This table lists the maximum atomic spin moment and formation energy of 10 crystals that contain arsenic, which I calculated with PBEsol in GPAW 26.7.0.

| crystal | structure | max. spin moment of an atom (μB) | formation energy (eV/atom) |
|---|---|---|---|
| Mn2CuAsSe4 | Cm | 3.8 | -0.127 |
| Na2Mn2SbAs | P4mm | 3.3 | -0.245 |
| NaMnAs | P4/nmm | 3.2 | -0.348 |
| Mn4Pb4As3P | Pmm2 | 2.5 | -0.033 |
| MnAs | NiAs type | 2.4 | -0.209 |
| ZrMn6Al3As3 | P-6m2 | 1.9 | -0.344 |
| TiMn6Al3As3 | P-6m2 | 1.9 | -0.291 |
| Li4Mn4As3P | Amm2 | 1.6 | -0.502 |
| MnCoAs2P2 | P2 | 0.6 | -0.443 |
| LiFeAs | P4/nmm | 0.3 | -0.458 |

The maximum atomic spin moment ranges from 0.3 μB for LiFeAs up to 3.8 μB for Mn2CuAsSe4. On the whole, a larger maximum atomic spin moment goes with a higher formation energy in this table. Compare Na2Mn2SbAs with Mn4Pb4As3P. With 3.3 μB against 2.5 μB, Na2Mn2SbAs has a larger maximum atomic spin moment, yet its formation energy of -0.245 eV/atom is lower than the -0.033 eV/atom of Mn4Pb4As3P. NaMnAs and MnAs also go against the tendency. NaMnAs has the larger maximum atomic spin moment (3.2 μB against 2.4 μB), yet its formation energy of -0.348 eV/atom is lower than that of MnAs, which is -0.209 eV/atom. I should point out that these calculations say nothing about whether every crystal listed can actually be made. Some are known only on paper.